Crystals of the WC type: c-axis thermal expansion coefficient at 300 K and Grüneisen parameter

Here are 20 crystals of the WC type with their c-axis thermal expansion coefficient at 300 K and Grüneisen parameter. The values come from PBEsol calculations run in VASP 6.6.1.

| crystal | c-axis thermal expansion coefficient at 300 K (×10⁻⁶/K) | Grüneisen parameter at 300 K |
|---|---|---|
| CdPt | 8.5 | 2.749 |
| MgPt | 2.7 | 2.372 |
| CuPt | 13.6 | 2.359 |
| AlAg | 11.7 | 2.352 |
| RuMo | 5.6 | 2.332 |
| CuIr | 12.9 | 2.267 |
| AlCu | 8.5 | 2.133 |
| TaC | 7.0 | 2.013 |
| NbC | 6.3 | 1.907 |
| VSe | 11.0 | 1.656 |
| TiSe | 8.4 | 1.537 |
| WP | 5.1 | 1.529 |
| VN | 3.6 | 1.497 |
| NbN | 3.8 | 1.490 |
| MoC | 3.5 | 1.472 |
| TiS | 6.7 | 1.465 |
| LiPd | 19.6 | 1.455 |
| MoP | 5.0 | 1.454 |
| WSi | 11.3 | 1.197 |
| LiMg | 32.0 | 1.118 |

- Of all the crystals here, LiMg has the smallest Grüneisen parameter, 1.118, and CdPt the largest, 2.749.
- Grüneisen parameter and c-axis thermal expansion coefficient at 300 K don't follow each other in any obvious way here.
- The 3 crystals that contain platinum have a mean Grüneisen parameter of 2.493, the others one of 1.698.